The following table collects band gaps for 12 crystals of three elements. These are calculated values, obtained with rSCAN using VASP. Before these calculations, the structures had been relaxed with another method, PBEsol. Unlike the other columns, the mean atomic mass does not come from the calculations but from the formula of each crystal.

```
crystal    structure  mean atomic mass (u)  band gap (eV)
AlGa7Bi8       P-4m2                 136.7          0.000
Ag2AuSn        F-43m                 132.9          0.000
ZrTa3Si4        Pmm2                  93.3          0.000
Fe3Ni3Pt2       P4mm                  91.7          0.000
Hf4SeS7          R3m                  84.8          0.708
Sr2TeO        P4/mmm                  79.7          1.787
La2Br3Cl3         Pm                  78.0          3.941
Sn2CO2         I-4m2                  56.3          0.639
WGeO5           I4mm                  48.1          2.236
GaBP2           P3m1                  35.6          0.537
Sc3C2Cl        P-3m1                  32.4          0.703
SiCO4         P6_3mc                  17.3          6.253
```

Although Hf4SeS7 and Sc3C2Cl differ little in band gap (0.708 eV against 0.703 eV), their mean atomic masses are clearly apart: 84.8 u against 32.4 u. The band gap and the mean atomic mass tend to move in opposite directions: where the band gap is larger, the mean atomic mass is mostly lower. An exception is Sr2TeO. Its band gap (1.787 eV) is larger than that of GaBP2 (0.537 eV), while its mean atomic mass (79.7 u) is higher than that of GaBP2 (35.6 u). On average, the band gap is 2.729 eV for the 4 crystals that contain oxygen and 0.736 eV for the rest.